Computed longitudinal speed of sound, Debye temperature, Drude plasma energy and mean nearest-neighbour distance for a set of crystals of space group P3m1

The 6 crystals of space group P3m1 below are listed with their longitudinal speed of sound, Debye temperature, Drude plasma energy and mean nearest-neighbour distance, computed by r2SCAN in the unnamed plane-wave code.

\begin{tabular}{lrrrr}
\hline
crystal & longitudinal speed of sound (km/s) & elastic Debye temperature (K) & Drude plasma energy (eV) & mean nearest-neighbour distance (Å) \\
\hline
TaVMoP3 & 6.907 & 552.2 & 3.275 & 2.43 \\
Hf2NbCN2 & 6.633 & 574.1 & 6.574 & 2.23 \\
TaNbN & 5.994 & 438.6 & 6.008 & 2.17 \\
Cu2RhIr & 5.190 & 385.6 & 5.949 & 2.58 \\
TaNbMo & 4.911 & 289.4 & 7.191 & 2.77 \\
TaNbSi & 4.807 & 267.3 & 4.706 & 2.54 \\
\hline
\end{tabular}

No crystal in the table exceeds TaNbMo in mean nearest-neighbour distance (2.77 Å), and none falls below TaNbN (2.17 Å). A higher Debye temperature mostly goes with a smaller mean nearest-neighbour distance in these crystals. An exception is TaVMoP3: its Debye temperature is higher than that of TaNbN (552.2 K against 438.6 K), yet its mean nearest-neighbour distance is larger (2.43 Å against 2.17 Å).